Calculated longitudinal speed of sound, elastic constant C12 and elastic constant C44 for crystals that contain strontium

For 12 crystals that contain strontium I calculated the longitudinal speed of sound, elastic constant C12 and elastic constant C44 with MACE-MPA-0, using MACE 0.3.16. The results are in the table below.

```
crystal            structure  longitudinal speed of sound (km/s)  C12 (GPa)  C44 (GPa)
SrCd2Bi2               P-3m1                               2.336       22.7          3
KSr2AsCl2              P-6m2                               3.462       22.5          8
SrCa3             Cu3Au type                               3.611       14.5         15
SrVNiAs2               I-4m2                               4.091       40.1         24
NaSrGa6               P4/mmm                               3.405       21.7         25
SrMnSi2               I4/mmm                               5.112       43.0         33
SrPdO2                P4/mmm                               4.997      118.7         35
SrMgS2                  R-3m                               5.584       41.1         36
BaSrZrPbO6          P4_2/mmc                               5.764       97.6         59
SrRuO3      cubic perovskite                               6.313      136.5         64
Sr2ScTaO6             P4/mmm                               6.705       81.0         70
Sr2ZrHfO6             P4/mmm                               6.771       77.3         77
```

The highest longitudinal speed of sound in the table belongs to Sr2ZrHfO6 (6.771 km/s), the lowest to SrCd2Bi2 (2.336 km/s). On the whole, longitudinal speed of sound rises with elastic constant C44 in this table, with some exceptions. One exception is NaSrGa6: its elastic constant C44 is higher than that of SrCa3 (25 GPa against 15 GPa), yet its longitudinal speed of sound is lower (3.405 km/s against 3.611 km/s). Of the entries, 5 contain oxygen. Their mean longitudinal speed of sound is 6.110 km/s, while the other crystals come to 3.943 km/s.